**Calculated Fermi velocity, density of states near the Fermi level and mean nearest-neighbour distance for crystals that contain nickel**

This table gives calculated Fermi velocity, density of states near the Fermi level and mean nearest-neighbour distance of 12 crystals that contain nickel. The calculations were done with RPBE in SIESTA. Mean atomic mass follows from the formula alone and is not a result of the calculations.

```
crystal,structure,mean Fermi velocity (×10⁵ m/s),DOS within 0.2 eV of the Fermi level (states/eV per atom),mean atomic mass (u),mean nearest-neighbour distance (Å)
NiRu2,fluorite,3.24,1.76,86.94,2.4423
NbNi3,Cu3Au type,1.53,1.65,67.25,2.6255
NiRu,R-3m,3.37,1.48,79.88,2.6113
FeCo2Ni,P4/mmm,2.61,1.20,58.10,2.5033
TiNiCuW,P4mm,2.44,0.79,88.49,2.5749
TiNi2B,Heusler,2.49,0.76,44.02,2.4204
AlCoNiIr,F-43m,2.61,0.75,84.21,2.5534
CoNiO2,R-3m,1.18,0.72,37.41,2.1205
Al2Ni,P-3m1,6.07,0.40,37.55,2.4977
Al2NiRu,P4/mmm,5.14,0.36,53.43,2.5737
NiSi,CsCl type,6.77,0.35,43.39,2.4815
Al2Ni,Immm,7.60,0.27,37.55,2.5582
```

- At 1.76 states/eV per atom, the density of states near the Fermi level of NiRu2 is the highest in the table. At 0.27 states/eV per atom, that of Al2Ni (Immm) is the lowest.
- For most crystals, the higher the density of states near the Fermi level, the higher the mean atomic mass.
- The trend does not always hold. NbNi3 has a higher density of states near the Fermi level than TiNiCuW (1.65 states/eV per atom against 0.79 states/eV per atom), yet its mean atomic mass is lower: 67.25 u compared with 88.49 u.
- Averaged over the 4 crystals that contain aluminium, the density of states near the Fermi level is 0.45 states/eV per atom. For the remaining crystals it is 1.09 states/eV per atom.